Below are the substitution energy and maximum gap near the Fermi level of 9 point defects in crystals that contain oxygen. They come from PBEsol calculations in VASP.

| crystal | crystal structure | defect | substitution energy (eV) | max. gap near the Fermi level (eV) |
|---|---|---|---|---|
| NbCuO3 | R-3c | Zr-doped, cell of 40 atoms | −1.35 | 0.57 |
| Sr4As2O | I4/mmm | Ge-doped, cell of 35 atoms | 2.15 | 0.64 |
| BaSnO3 | cubic perovskite | Ti-doped, cell of 40 atoms | −4.56 | 1.46 |
| AlCuO2 | P6_3/mmc | Ag-doped, cell of 32 atoms | 0.56 | 1.82 |
| LaN3O6 | R3m | Sr-doped, cell of 50 atoms | 2.54 | 2.12 |
| LiNbZnO4 | P4_122 | Ta-doped, cell of 28 atoms | −0.51 | 2.95 |
| KBrO4 | I4_1/a | Na-doped, cell of 24 atoms | 0.65 | 3.01 |
| ScAlO3 | R3c | Ga-doped, cell of 40 atoms | 3.10 | 4.72 |
| MgO | rock salt | Li-doped, cell of 32 atoms | 3.46 | 4.84 |

- Substitution energy and maximum gap near the Fermi level mostly rise together. A higher substitution energy usually comes with a larger maximum gap near the Fermi level.
- Ge-doped Sr4As2O and Ta-doped LiNbZnO4 go against this trend. The substitution energy of Ge-doped Sr4As2O is higher (2.15 eV against −0.51 eV). Yet its maximum gap near the Fermi level is smaller: 0.64 eV against 2.95 eV.
- The substitution energy is highest for Li-doped MgO, at 3.46 eV, and lowest for Ti-doped BaSnO3, at −4.56 eV.

The energies are for neutral defects. Atoms are taken from or given to the pure elements.